Crystals of space group Cmme that contain selenium: band gap, volume per atom, lattice parameter c and formation energy

Below, band gap, volume per atom, lattice parameter c and formation energy for 6 crystals of space group Cmme that contain selenium. All of it was calculated in VASP 6.6.1 at the PBEsol level.

| crystal | band gap (eV) | volume per atom (Å³) | c (Å) | formation energy (eV/atom) |
|---|---|---|---|---|
| Li3InSe2 | 0.000 | 29.2 | 10.01 | -0.63 |
| CdSnSe | 0.000 | 25.1 | 8.62 | -0.22 |
| SnBi2Se4 | 0.000 | 28.5 | 8.28 | -0.31 |
| Li3AgSe2 | 1.111 | 25.0 | 8.37 | -0.66 |
| Li3AuSe2 | 1.309 | 24.7 | 9.51 | -0.73 |
| NaLi3Se2 | 1.592 | 28.5 | 9.70 | -0.91 |

The formation energy spans from NaLi3Se2, at -0.91 eV/atom, to CdSnSe, at -0.22 eV/atom. On the whole, the crystals with a larger band gap are the ones with a lower formation energy.

Keep in mind that PBEsol usually gives band gaps below the measured ones.